Table of densities of states near the Fermi level for crystals that contain oxygen

The table below lists the densities of states near the Fermi level of 12 crystals that contain oxygen, as calculated with PBE in VASP 6.6.1. These calculations were based on structures that had earlier been relaxed with PBEsol. The mean atomic mass was determined from the chemical formula and not from the calculations.

```
crystal            structure  DOS within 0.2 eV of the Fermi level (states/eV per atom)  mean atomic mass (u)
RuBiO3                   R3c                                                      0.622                  71.6
SrCaScGeO6             F-43m                                                      0.473                  34.1
SrZnRuO4                I4mm                                                      0.466                  45.4
LaCrSbO               P4/nmm                                                      0.412                  82.2
InCuO3                   R3m                                                      0.384                  45.3
CuWPb2O6                I4/m                                                      0.295                  75.8
WSiO4                   Cmmm                                                      0.293                  46.0
KLaHfNbO6              F-43m                                                      0.270                  54.5
LiMoO2                  R-3m                                                      0.243                  33.7
La2AlBiO6             P4/mmm                                                      0.240                  61.0
BaTaO3      cubic perovskite                                                      0.231                  73.3
Mg2AgH3O              P4/mmm                                                      0.074                  25.1
```

Across these crystals, the mean atomic mass varied without any evident pattern with respect to the density of states near the Fermi level.